# Maximum zone-centre phonon frequency without LO shift, mean nearest-neighbour distance and formation energy of crystals of two elements

Here we look at 8 crystals of two elements. For each one, PBE calculations in VASP gave the maximum zone-centre phonon frequency without LO shift, mean nearest-neighbour distance and formation energy shown in the table.

| crystal | structure | max. phonon at Γ, no LO shift (cm⁻¹) | mean nearest-neighbour distance (Å) | formation energy (eV/atom) |
|---|---|---|---|---|
| Cu2S | Pn-3m | 417 | 2.1474 | -0.09 |
| Ga2O3 | P-3m1 | 517 | 1.9694 | -1.69 |
| SbF3 | ReO3 type | 134 | 2.2092 | -2.29 |
| TaNb | Cmmm | 164 | 2.8681 | 0.00 |
| In2S | Pn-3m | 106 | 2.8479 | 0.32 |
| TlI | rock salt | 41 | 3.5630 | -0.78 |
| Ti2Ni | antifluorite | 248 | 2.5313 | 0.05 |
| HfTa | P4/mmm | 94 | 2.9571 | 0.20 |

The mean nearest-neighbour distance ranges from 1.9694 Å for Ga2O3 up to 3.5630 Å for TlI. Where the mean nearest-neighbour distance is larger, the maximum zone-centre phonon frequency without LO shift is usually lower. SbF3 and TaNb break the rule: TaNb has a larger mean nearest-neighbour distance (2.8681 Å against 2.2092 Å) and still a higher maximum zone-centre phonon frequency without LO shift (164 cm⁻¹ against 134 cm⁻¹).